# Computed mean nearest-neighbour distance and density across crystals of space group P-42_1m

We ran PET-OMat-S calculations in UPET 0.3.1 for 11 crystals of space group P-42_1m, and the table shows the resulting mean nearest-neighbour distance and density. No calculation was needed for the mean atomic mass, because it is set by the formula of each crystal.

| crystal | mean nearest-neighbour distance (Å) | density (g/cm³) | mean atomic mass (u) |
|---|---|---|---|
| VAlO4 | 1.826 | 3.93 | 23.7 |
| TiVO4 | 1.938 | 4.29 | 27.1 |
| SiGeO4 | 1.802 | 5.14 | 27.5 |
| SnSiO4 | 1.847 | 5.72 | 35.1 |
| GeSnO4 | 1.946 | 6.33 | 42.6 |
| HfVO4 | 1.969 | 7.07 | 48.9 |
| TaNbO4 | 2.014 | 7.71 | 56.3 |
| WO3 | 1.924 | 6.71 | 58.0 |
| MnCu2SnSe2S2 | 2.393 | 4.87 | 65.4 |
| IrWO4 | 2.000 | 10.53 | 73.3 |
| AgInTe2 | 2.901 | 6.64 | 119.5 |

- As a rule of thumb for this set, the larger the mean nearest-neighbour distance, the higher the mean atomic mass, with some exceptions.
- One exception is TiVO4. Its mean nearest-neighbour distance is larger than that of SnSiO4 (1.938 Å against 1.847 Å), yet its mean atomic mass is lower (27.1 u against 35.1 u).
- GeSnO4 and WO3 also go against the tendency: GeSnO4 has the larger mean nearest-neighbour distance of the two (1.946 Å against 1.924 Å), yet its mean atomic mass is lower (42.6 u against 58.0 u).